## The lattice parameters a of crystals of the CsCl type

We calculated the lattice parameters a of 11 crystals of the CsCl type. The method was r2SCAN, and the program was VASP. The results fill the table below. No calculation went into the mean atomic mass. The formula determines it.

<table>
<tr><th>crystal</th><th>mean atomic mass (u)</th><th>a (Å)</th></tr>
<tr><td>CsI</td><td>130</td><td>4.617</td></tr>
<tr><td>CsBr</td><td>106</td><td>4.327</td></tr>
<tr><td>GaN</td><td>42</td><td>2.699</td></tr>
<tr><td>MoSe</td><td>87</td><td>3.273</td></tr>
<tr><td>GaGe</td><td>71</td><td>3.324</td></tr>
<tr><td>LiF</td><td>13</td><td>2.502</td></tr>
<tr><td>YbPd</td><td>140</td><td>3.470</td></tr>
<tr><td>CuRu</td><td>82</td><td>2.935</td></tr>
<tr><td>ScAl</td><td>36</td><td>2.951</td></tr>
<tr><td>CsCl</td><td>84</td><td>4.143</td></tr>
<tr><td>HfN</td><td>96</td><td>2.795</td></tr>
</table>

As a rule, the lattice parameter a goes up with the mean atomic mass. It is a tendency, not a law. Not every crystal fits. HfN has a higher mean atomic mass than GaGe, 96 u against 71 u. Yet its lattice parameter a is smaller, 2.795 Å against 3.324 Å. A further case involves YbPd and CsBr. With a mean atomic mass of 140 u, YbPd is ahead of CsBr, which has 106 u. But the lattice parameter a of YbPd comes to 3.470 Å, and that of CsBr to 4.327 Å. So the lattice parameter a of YbPd is smaller. At the top for lattice parameter a stands CsI, with 4.617 Å. At the bottom stands LiF, with 2.502 Å. The lattice parameter a climbs steadily in the series CsCl 4.143 Å, CsBr 4.327 Å, CsI 4.617 Å. Each step replaces one element with the next one down the same group. On average, the lattice parameter a is 4.362 Å for the 3 crystals that contain caesium, and 2.994 Å for the others.